### On the shear modulus, volume per atom and refractive index of crystals of three elements

The following table gives calculated values of the shear modulus, volume per atom and refractive index for 7 crystals of three elements. All calculations were carried out with PBEsol in the unnamed plane-wave code.

| crystal | shear modulus (GPa) | volume per atom (Å³) | long-wavelength refractive index |
|---|---|---|---|
| RbInS2 (I4/mcm) | 14.3 | 26.65 | 2.222 |
| Sr2ClF3 (R3m) | 18.8 | 19.58 | 1.564 |
| Sc2Sn2O7 (C2/m) | 39.5 | 14.34 | 2.007 |
| Lu4SO5 (C2) | 44.6 | 14.92 | 2.197 |
| BaTiO3 (R3m) | 59.8 | 12.70 | 2.451 |
| Ga5BP6 (Cm) | 61.2 | 18.42 | 3.306 |
| ScInN2 (Fd-3m) | 109.8 | 11.86 | 3.032 |

In most cases, a crystal with a higher shear modulus than another had a smaller volume per atom. An exception was found in Ga5BP6 and Sc2Sn2O7. Although the shear modulus was higher for Ga5BP6 (61.2 GPa) than for Sc2Sn2O7 (39.5 GPa), the volume per atom of Ga5BP6 was larger: 18.42 Å³ against 14.34 Å³. The mean volume per atom was 13.99 Å³ for the 3 crystals that contain oxygen and 19.13 Å³ for the others. The largest volume per atom in the table was that of RbInS2, 26.65 Å³, and the smallest was that of ScInN2, 11.86 Å³.